For 9 point defects in crystals that contain lithium, the outward shift of the neighbours, maximum shift of a host atom and defect formation energy were calculated with PET-MAD-S 1.6, using UPET 0.3.1. The results are given in the table below.

```
crystal     crystal structure                                               defect  mean outward shift of neighbours (Å)  max. shift of a host atom (Å)  defect formation energy (eV)
LiZr4CuS8               F-43m  S vacancy (next to 1 Li and 3 Zr), cell of 27 atoms                                  0.71                           1.79                          4.20
LiAl2Pt               Heusler                         Al vacancy, cell of 31 atoms                                 -0.32                           0.71                          1.46
Li2In2SeS3                 C2                         Se vacancy, cell of 47 atoms                                 -0.09                           0.58                          2.38
LiAgSe                   P2_1    Ag-on-Li antisite (4-fold site), cell of 24 atoms                                  0.11                           0.37                          1.90
LiHg2Bi               Heusler                         Li vacancy, cell of 31 atoms                                 -0.11                           0.11                          0.84
Li3In                  I4/mmm           Li vacancy (site 1 of 2), cell of 31 atoms                                 -0.05                           0.10                          1.04
LiSb                   P4/mmm                  Sb-on-Li antisite, cell of 32 atoms                                  0.07                           0.09                          3.12
LiGeB4                   Pmmm                  Li-on-Ge antisite, cell of 24 atoms                                 -0.03                           0.04                         -2.09
LiIn                CsCl type                  Li-on-In antisite, cell of 32 atoms                                  0.00                           0.04                         -0.62
```

The defect formation energy and the maximum shift of a host atom mostly move in the same direction. A crystal with a higher defect formation energy usually also has a larger maximum shift of a host atom. One exception: the Sb-on-Li antisite in LiSb has a higher defect formation energy than the Al vacancy in LiAl2Pt (3.12 eV against 1.46 eV), while the maximum shift of a host atom of the Sb-on-Li antisite in LiSb is smaller (0.09 Å against 0.71 Å). Defect energies are for neutral defects, with atoms exchanged with the pure elements.